The table lists the density of states near the Fermi level, degree of spin polarisation near the Fermi level and net spin moment per atom of 10 crystals of space group Cmmm that contain cobalt, calculated with PBEsol in FLEUR MaX-R8.1. The geometries come from a prior relaxation with PBE. The mean atomic mass is not a calculated result but follows from the chemical formula.

```
crystal   DOS within 0.2 eV of the Fermi level (states/eV per atom)  degree of spin polarisation (%)  mean atomic mass (u)  net moment per atom (μB)
Fe3Co                                                         0.751                               11                  56.6                       2.3
MnFe3Co2                                                      0.804                               27                  56.7                       2.1
CoNi2Ru                                                       1.429                               36                  69.3                       0.8
Co3Rh                                                         1.324                               57                  69.9                       1.4
FeCo                                                          0.875                               64                  57.4                       2.2
Fe3Co2Pt                                                      0.996                               70                  80.1                       2.0
Fe3Co2Ni                                                      1.036                               72                  57.3                       2.1
Fe3Co2Pd                                                      1.002                               72                  65.3                       2.1
CoNi2Cu                                                       1.292                               73                  60.0                       0.7
CoNi2Pd                                                       1.429                               77                  70.7                       0.9
```

In most cases, the higher the density of states near the Fermi level, the smaller the net spin moment per atom. The trend does not hold for Fe3Co2Ni and Fe3Co2Pt, among others: Fe3Co2Ni has the higher density of states near the Fermi level of the two (1.036 states/eV per atom against 0.996 states/eV per atom) but a larger net spin moment per atom (2.1 μB against 2.0 μB).